For each of 12 crystals that contain sulfur, the file records the mean nearest-neighbour distance and formation energy as calculated with PBE+D3(BJ) using the unnamed plane-wave code.

```
crystal              mean nearest-neighbour distance (Å)  formation energy (eV/atom)
Ti2W2SeS7 (Pm)                                      2.41                     -1.0225
WMoSe3S (Cm)                                        2.49                     -0.7109
TaMo2SnSe3S5 (P3m1)                                 2.50                     -0.6713
Sn3SeS5 (P3m1)                                      2.60                     -0.5094
VSn2Se3S3 (P3m1)                                    2.56                     -0.5000
PtSeS (P3m1)                                        2.45                     -0.4188
Pt4Se7S (Pm)                                        2.49                     -0.3884
PtTeS (Cm)                                          2.50                     -0.3601
Sn4Te3Se2S3 (Pm)                                    2.73                     -0.2925
GaAuS2 (P3m1)                                       2.27                     -0.2866
Sb4Te3S3 (C2/m)                                     2.77                     -0.1912
P2S3 (C2/m)                                         2.19                     -0.1458
```

The values of mean nearest-neighbour distance span from 2.19 Å (P2S3) up to 2.77 Å (Sb4Te3S3). There is no discernible trend connecting formation energy with mean nearest-neighbour distance in this set.